**Calculated formation energy and density of crystals of space group P-3m1**

The formation energy and density of 10 crystals of space group P-3m1 are given in the table below. None of these values is measured: each was calculated with MACE-MPA-0 in MACE.

```
crystal	formation energy (eV/atom)	density (g/cm³)
Li2GaInO4	-1.7868	4.31
BaSr2Nb3O9	-2.9117	5.89
BaCd2As2	-0.6438	6.00
CsAu3Se2	-0.4895	7.19
Fe3Co2Ni	-0.0129	8.15
ZrTa2Si3	-0.3172	8.53
Al3RhIr2	-1.0076	11.56
NbW2C3	-0.0375	12.77
CrRe2	0.2074	16.50
PdIr5	0.0251	20.41
```

On the whole, crystals with a higher density also have a higher formation energy, although the pattern is not perfect. Al3RhIr2 goes against this. Its density is higher than that of CsAu3Se2 (11.56 g/cm³ against 7.19 g/cm³), yet its formation energy is lower (-1.0076 eV/atom against -0.4895 eV/atom). Of the crystals in the table, PdIr5 has the highest density (20.41 g/cm³) and Li2GaInO4 has the lowest density (4.31 g/cm³). BaSr2Nb3O9 (density 5.89 g/cm³) and BaCd2As2 (density 6.00 g/cm³) are nearly identical in density but not in formation energy, which is -2.9117 eV/atom and -0.6438 eV/atom respectively.